## Volume per atom and density of crystals of space group Pnma

We calculated the volume per atom and density of 9 crystals of space group Pnma. The method was PBE+D3. The calculations ran in CP2K. The mean atomic mass is not a result of the calculations. It follows from the formula.

\begin{tabular}{lrrr}
\hline
crystal & volume per atom (Å³) & density (g/cm³) & mean atomic mass (u) \\
\hline
HgO & 17.596 & 10.220 & 108.3 \\
InBiO3 & 14.285 & 8.644 & 74.4 \\
Bi2Se3 & 29.019 & 7.495 & 131.0 \\
BiSBr & 28.088 & 6.324 & 107.0 \\
In2Se3 & 30.436 & 5.091 & 93.3 \\
MgGeO3 & 9.612 & 5.008 & 29.0 \\
InSeBr & 31.532 & 4.804 & 91.2 \\
Sb2S3 & 24.814 & 4.547 & 67.9 \\
SrCO3 & 13.370 & 3.667 & 29.5 \\
\hline
\end{tabular}

The density ranges from 3.667 g/cm³ for SrCO3 to 10.220 g/cm³ for HgO. The density and the mean atomic mass tend to rise together. There may be exceptions.

The tendency does not hold for InBiO3 and BiSBr. The density of InBiO3 is 8.644 g/cm³, that of BiSBr is 6.324 g/cm³. The mean atomic mass of InBiO3 is 74.4 u, that of BiSBr is 107.0 u, so it is lower for InBiO3. BiSBr has the heavier atoms. Still, it is the less dense of the two. Its atoms take up more room, 28.088 Å³ per atom against 14.285 Å³ for InBiO3. Density is mean atomic mass over volume per atom, so this explains the result. In2Se3 (5.091 g/cm³) and MgGeO3 (5.008 g/cm³) are close in density. In mean atomic mass they are far apart, at 93.3 u and 29.0 u. Group the crystals by whether they contain bismuth. There are 3 that do, with a mean density of 7.488 g/cm³. The others have a mean density of 5.556 g/cm³.